Effective hole mass, transverse speed of sound, band gap and volume per atom of crystals that contain scandium

For 11 crystals that contain scandium, the table gives the effective hole mass, transverse speed of sound, band gap and volume per atom as calculated with r2SCAN using VASP 6.6.1.

```json
[
  {"crystal": "ScCdPS (R3m)", "hole mass (mₑ)": 1.8, "transverse speed of sound (km/s)": 2.0, "band gap (eV)": 2.29, "volume per atom (Å³)": 25.7},
  {"crystal": "ScIn5N6 (P31m)", "hole mass (mₑ)": 0.4, "transverse speed of sound (km/s)": 2.9, "band gap (eV)": 0.99, "volume per atom (Å³)": 15.4},
  {"crystal": "LaScO3 (cubic perovskite)", "hole mass (mₑ)": 0.7, "transverse speed of sound (km/s)": 4.1, "band gap (eV)": 3.27, "volume per atom (Å³)": 13.3},
  {"crystal": "YSc2InN4 (P2/m)", "hole mass (mₑ)": 0.4, "transverse speed of sound (km/s)": 4.7, "band gap (eV)": 1.21, "volume per atom (Å³)": 12.6},
  {"crystal": "YScAlN3 (P3m1)", "hole mass (mₑ)": 0.4, "transverse speed of sound (km/s)": 5.0, "band gap (eV)": 0.73, "volume per atom (Å³)": 11.4},
  {"crystal": "ScAlO3 (R3c)", "hole mass (mₑ)": 1.1, "transverse speed of sound (km/s)": 5.2, "band gap (eV)": 5.23, "volume per atom (Å³)": 9.8},
  {"crystal": "Sc4InN5 (I4/m)", "hole mass (mₑ)": 0.5, "transverse speed of sound (km/s)": 5.3, "band gap (eV)": 1.32, "volume per atom (Å³)": 11.7},
  {"crystal": "ScAlGaN3 (P3m1)", "hole mass (mₑ)": 0.7, "transverse speed of sound (km/s)": 5.3, "band gap (eV)": 1.75, "volume per atom (Å³)": 9.7},
  {"crystal": "Sc4InN5 (Immm)", "hole mass (mₑ)": 0.5, "transverse speed of sound (km/s)": 5.3, "band gap (eV)": 1.00, "volume per atom (Å³)": 11.7},
  {"crystal": "YSc2N3 (P-3m1)", "hole mass (mₑ)": 0.4, "transverse speed of sound (km/s)": 5.5, "band gap (eV)": 0.37, "volume per atom (Å³)": 12.5},
  {"crystal": "Sc2AlN3 (Immm)", "hole mass (mₑ)": 0.4, "transverse speed of sound (km/s)": 6.2, "band gap (eV)": 0.88, "volume per atom (Å³)": 10.5}
]
```

The transverse speed of sound mostly falls as the volume per atom rises across the table. YSc2N3 has a larger volume per atom than ScAlO3 (12.5 Å³ against 9.8 Å³). Its transverse speed of sound, at 5.5 km/s, is nevertheless higher than the 5.2 km/s of ScAlO3. The 8 crystals that contain nitrogen have a mean transverse speed of sound of 5.0 km/s. The others average 3.8 km/s.